For 10 crystals that contain oxygen, the volume per atom, density and formation energy were computed at the SevenNet-l3i5 level with SevenNet 0.13.0. The results are collected in the table. The column of mean atomic masses is taken from the formulas and does not stem from the calculations.

```
crystal    structure  mean atomic mass (u)  volume per atom (Å³)  density (g/cm³)  formation energy (eV/atom)
LiHg3O2         R-3m                   107                 19.95              8.9                     -0.3401
InBiSeO2        I4mm                    87                 17.88              8.1                     -1.0088
ZrHfTa2O8      P-4m2                    63                 11.22              9.4                     -2.8815
Hf2GeO6        P-3m1                    58                 10.43              9.3                     -2.6233
KScHf2O6        Amm2                    54                 14.00              6.4                     -3.1271
Sr4ZrHfO8       P2/m                    53                 15.29              5.8                     -3.1179
Zn4CdSnO6         Cm                    49                 14.07              5.8                     -1.2410
K4IrRuO6          C2                    45                 14.67              5.1                     -1.0919
Ga2CdO4       spinel                    45                 11.95              6.3                     -1.6363
Li2YInO4       I-4m2                    35                 12.16              4.8                     -2.2931
```

The highest density in the table is found for ZrHfTa2O8 (9.4 g/cm³), the lowest for Li2YInO4 (4.8 g/cm³). Crystals with a higher mean atomic mass tend to have a higher density as well. An exception is formed by LiHg3O2 and ZrHfTa2O8: the mean atomic mass of LiHg3O2 (107 u) is higher than that of ZrHfTa2O8 (63 u), yet its density (8.9 g/cm³) is lower than that of ZrHfTa2O8 (9.4 g/cm³). Heavier atoms are found in LiHg3O2 than in ZrHfTa2O8, yet LiHg3O2 has the lower density. The reason lies in the volume per atom, which is 19.95 Å³ for LiHg3O2 and 11.22 Å³ for ZrHfTa2O8. As density equals mean atomic mass over volume per atom, the larger volume of LiHg3O2 decides the comparison. A further exception is given by InBiSeO2 and Hf2GeO6. The mean atomic mass of InBiSeO2 (87 u) is higher than that of Hf2GeO6 (58 u), yet the density of InBiSeO2 (8.1 g/cm³) is lower than that of Hf2GeO6 (9.3 g/cm³). InBiSeO2 is the less dense of the two, although its atoms are heavier. This is explained by the room they take up: the volume per atom is 17.88 Å³ for InBiSeO2 against 10.43 Å³ for Hf2GeO6. Since density is the mean atomic mass divided by the volume per atom, the larger volume outweighs the heavier atoms.